## Values of surface energy, ionisation energy, electron affinity and minimum direct gap across films that contain zinc

For this entry we calculated the surface energy, ionisation energy, electron affinity and minimum direct gap of 13 films that contain zinc, using PBEsol as implemented in Quantum ESPRESSO.

| crystal | crystal structure | film | surface energy (J/m²) | ionisation energy (eV) | electron affinity (eV) | minimum direct gap (eV) |
|---|---|---|---|---|---|---|
| Zn3HgS4(11-20) | P3m1 | 9.6 Å | 0.332 | 5.803 | 4.2 | 1.638 |
| ZnCdSeS(11-20) | R3m | 8.1 Å | 0.400 | 5.869 | 4.1 | 1.741 |
| ZnSiCS(11-20) | R3m | 8.2 Å | 0.982 | 4.872 | 4.1 | 0.961 |
| ZnCdHgS3(11-20) | P3m1 | 4.0 Å | 0.280 | 5.905 | 4.0 | 1.895 |
| HgZnTe2(11-20) | R3m | 8.9 Å | 0.207 | 5.072 | 4.0 | 1.085 |
| Zn4CdSe5(11-20) | R3m | 6.1 Å | 0.402 | 5.667 | 3.9 | 1.795 |
| ZnTe(11-20) | P6_422 | 7.8 Å | 0.585 | 4.393 | 3.8 | 0.579 |
| Zn5TeSe3S(010) | Imm2 | 8.0 Å | 0.382 | 5.283 | 3.8 | 1.521 |
| MgZnCd2S4(010) | Cm | 6.0 Å | 0.466 | 6.181 | 3.8 | 2.425 |
| ZnCdTe2(110) | I-42d | 6.7 Å | 0.321 | 5.249 | 3.7 | 1.648 |
| Mg3ZnO4(11-20) | R-3m | 6.0 Å | 2.048 | 4.825 | 3.3 | 1.496 |
| Zn2SeS(010) | Cm | 3.9 Å | 0.348 | 6.139 | 3.2 | 2.943 |
| Mg3Zn2O5(001) | Immm | 15.0 Å | 2.157 | 4.317 | 3.0 | 1.341 |

On the whole, the ionisation energy goes up as the minimum direct gap goes up. Expect some exceptions. An exception to watch for is Mg3ZnO4(11-20). Its minimum direct gap of 1.496 eV is above the 1.085 eV of HgZnTe2(11-20), and still its ionisation energy (4.825 eV) is lower than that of HgZnTe2(11-20) (5.072 eV).